Density, minimum direct gap and c-axis lattice thermal conductivity at 300 K of crystals of space group P-4m2 that contain sulfur

The numbers in this table are calculated, not measured: density, minimum direct gap and c-axis lattice thermal conductivity at 300 K for 7 crystals of space group P-4m2 that contain sulfur, from PBEsol runs in Quantum ESPRESSO 7.5.

```
crystal	density (g/cm³)	minimum direct gap (eV)	c-axis lattice thermal conductivity at 300 K (W/(m K))
Mg2TeS	3.1	1.67	7.09
Be2SeS	3.5	2.53	70.76
ZnBeS2	3.5	3.06	22.80
MgCdS2	3.5	2.01	8.18
Zn2TeS	5.2	0.87	10.56
Cd2SeS	5.3	0.65	9.44
Cd2TeS	5.4	0.40	3.64
```

On the whole, crystals with a larger minimum direct gap have a lower density, though not every pair follows this. Not every pair follows it. For Be2SeS the minimum direct gap is 2.53 eV and for Mg2TeS it is 1.67 eV, but the density of Be2SeS (3.5 g/cm³) is higher than that of Mg2TeS (3.1 g/cm³). The minimum direct gap runs from 0.40 eV for Cd2TeS up to 3.06 eV for ZnBeS2.